Calculated volume per atom and density of crystals of space group P-6m2 that contain bromine

This table lists the volume per atom and density of 7 crystals of space group P-6m2 that contain bromine, calculated with SevenNet-l3i5 in SevenNet. The mean atomic mass is taken from the formula rather than from the calculations.

```
crystal    volume per atom (Å³)  mean atomic mass (u)  density (g/cm³)
VCu2BrN2                 12.134                 47.66              6.5
TaCu2BrN2                13.329                 69.33              8.6
ScV2BrN2                 13.848                 42.46              5.1
Fe2AsBr                  16.622                 66.63              6.7
Ti2PBr                   16.642                 51.65              5.2
KTiPBr2                  29.304                 55.55              3.1
RbTiPBr2                 30.719                 64.82              3.5
```

RbTiPBr2 comes out on top for volume per atom with 30.719 Å³, while VCu2BrN2 sits at the bottom with 12.134 Å³. The density and the volume per atom mostly move in opposite directions, so a higher density usually means a smaller volume per atom. TaCu2BrN2 and VCu2BrN2 go against the trend. With 8.6 g/cm³ against 6.5 g/cm³, TaCu2BrN2 has the higher density, yet its volume per atom of 13.329 Å³ is larger than the 12.134 Å³ of VCu2BrN2. Why is TaCu2BrN2 denser than VCu2BrN2 when its volume per atom is larger? Its mean atomic mass is 69.33 u, against 47.66 u for VCu2BrN2. Density is that mass divided by the volume per atom, so the heavier atoms decide it. On average, the volume per atom is 25.555 Å³ for the 3 crystals that contain titanium and 13.983 Å³ for the rest.